This page collects the calculated mean nearest-neighbour distances of 14 crystals that contain nickel, obtained with LDA in VASP 6.6.1. Mean atomic mass is fixed by the formula and is not a result of the calculations.

```
crystal         structure  mean nearest-neighbour distance (Å)  mean atomic mass (u)
CoNi3PdPt3          P-4m2                                2.532                115.83
MnCoNi3Pt3          P-4m2                                2.533                109.40
InNi2Au             F-43m                                2.634                107.29
In2Ni              I4/mcm                                2.669                 96.11
Ni3Sn2Sb2            C2/m                                2.535                 93.86
LaGa2Ni              Cmmm                                2.581                 84.26
Fe2Ni2Pd3Rh          Pmmm                                2.568                 81.41
NbNiSi       half-Heusler                                2.415                 59.89
MnNi3          Cu3Au type                                2.444                 57.75
GaNi6Si            P4/mmm                                2.421                 56.25
Al4Ni3Ag            Im-3m                                2.527                 48.98
NiRu2Si6            P-3m1                                2.370                 47.70
Co3NiSi4               R3                                2.293                 43.48
NiCl2              rutile                                2.264                 43.20
```

Mean atomic mass and mean nearest-neighbour distance mostly rise together: a higher mean atomic mass usually means a larger mean nearest-neighbour distance. Compare CoNi3PdPt3 and LaGa2Ni: the mean atomic mass of CoNi3PdPt3 is higher (115.83 u against 84.26 u), but its mean nearest-neighbour distance is smaller (2.532 Å against 2.581 Å).